The table lists 14 films that contain aluminium with their ionisation energy and band gap, all calculated with HSE06 in VASP. All structures used here come from an earlier relaxation with PBEsol.

```
crystal	crystal structure	film	ionisation energy (eV)	band gap (eV)
Al2CS(11-20)	R3m	3.4 Å	5.3	2.64
Al2O3(0001)	R-3c	8.7 Å	7.9	6.44
AlN(110)	zinc blende	6.2 Å	6.6	3.72
AlGa2Sb2As(010)	Imm2	8.5 Å	5.1	1.30
Al4GaSb5(11-20)	R3m	8.7 Å	5.2	1.24
YAlN2(11-20)	R-3m	8.0 Å	3.7	1.90
Al4GaSb2P3(11-20)	R3m	8.1 Å	5.5	1.46
YScAlN3(11-20)	P3m1	6.4 Å	4.0	2.23
Al3Sb2As(11-20)	P3m1	6.4 Å	5.5	0.60
ScAlN2(11-20)	P3m1	6.7 Å	5.1	3.24
AlAs(11-20)	wurtzite	10.0 Å	5.9	2.22
Al4SbAs2P(010)	Cm	10.2 Å	5.7	1.28
AlGa2SbAs2(100)	Imm2	8.3 Å	5.2	1.40
Al5InP6(010)	Cm	17.6 Å	6.1	1.82
```

Sorted by band gap, the crystals show no clear pattern in their ionisation energies. The 4 crystals that contain nitrogen have a mean ionisation energy of 4.8 eV, the others one of 5.7 eV.